# Table of maximum gap near the Fermi level and maximum atomic spin moment for point defects in crystals that contain sulfur

The maximum gap near the Fermi level and maximum atomic spin moment were calculated for 15 point defects in crystals that contain sulfur. The method is PBEsol. The program is GPAW.

```
crystal	crystal structure	defect	max. gap near the Fermi level (eV)	max. spin moment of an atom (μB)
MnS	R-3m	O-doped, cell of 28 atoms	0.4	3.939
Cs2S3	Cmc2_1	8.33% As	0.5	0.209
In2S3	Cc	12.5% Mg	0.6	0.294
MoTeS	–	8.33% P, sheet	0.8	0.129
Sb2S3	–	Sb vacancy (3-fold site), sheet, cell of 29 atoms	0.8	0.133
Y2Se2S	P-6m2	Y vacancy (6-fold site), −1% biaxial strain in the (0001) plane, cell of 34 atoms	0.8	0.066
Li5PS4Cl2	Amm2	6.25% Bi	0.9	0.261
WMoTe2S2	–	16.7% V, sheet	0.9	0.360
As2S3	–	Cl-doped, sheet, cell of 20 atoms	1.0	0.256
Zn3Cd3SeS5	P3m1	Zn vacancy (next to 3 S and 1 Se), cell of 35 atoms	1.1	0.000
BaS	rock salt	P-doped, cell of 32 atoms	1.3	0.241
Zn4SeS3	P-43m	Ga-doped, cell of 32 atoms	1.4	0.192
ZnS	wurtzite	5.56% Sb	1.4	0.219
TaCu3S4	P-43m	Br-doped, cell of 32 atoms	1.6	0.350
CaMgS2	R-3m	In-doped, cell of 28 atoms	1.9	0.237
```

In this table, the maximum atomic spin moment does not follow the maximum gap near the Fermi level in any clear way. The maximum atomic spin moment is largest for O-doped MnS (3.939 μB) and smallest for the Zn vacancy in Zn3Cd3SeS5 (0.000 μB).